Crystals of space group P-1: calculated band gaps

For 7 crystals of space group P-1, the table gives the band gaps. These values come from calculations with mTASK, carried out in VASP. The geometry of each crystal comes from an earlier relaxation with r2SCAN+D3(BJ). The mean atomic mass is not a calculated result. It follows directly from the formula.

```json
[
  {"crystal": "BiSbS4", "band gap (eV)": 1.816, "mean atomic mass (u)": 76.5},
  {"crystal": "H3Se2C4NO", "band gap (eV)": 1.273, "mean atomic mass (u)": 21.7},
  {"crystal": "PTeH2C8F3", "band gap (eV)": 1.554, "mean atomic mass (u)": 20.9},
  {"crystal": "H2C7S6", "band gap (eV)": 1.869, "mean atomic mass (u)": 18.6},
  {"crystal": "PH2SeC8F3", "band gap (eV)": 1.915, "mean atomic mass (u)": 17.7},
  {"crystal": "PH2C8SF3", "band gap (eV)": 1.995, "mean atomic mass (u)": 14.5},
  {"crystal": "PH2C8OF3", "band gap (eV)": 1.881, "mean atomic mass (u)": 13.5}
]
```

If we compare the mean atomic mass with the band gap, the one generally rises as the other falls, though not in every case. The tendency does not always hold. For BiSbS4 the mean atomic mass is 76.5 u, for H3Se2C4NO it is 21.7 u. The band gap of BiSbS4 is 1.816 eV, which is larger than the 1.273 eV of H3Se2C4NO.

Grouping by whether they contain sulfur, we find a mean band gap of 1.893 eV for the 3 that do and 1.656 eV for those that do not. The band gap spans from 1.273 eV for H3Se2C4NO up to 1.995 eV for PH2C8SF3.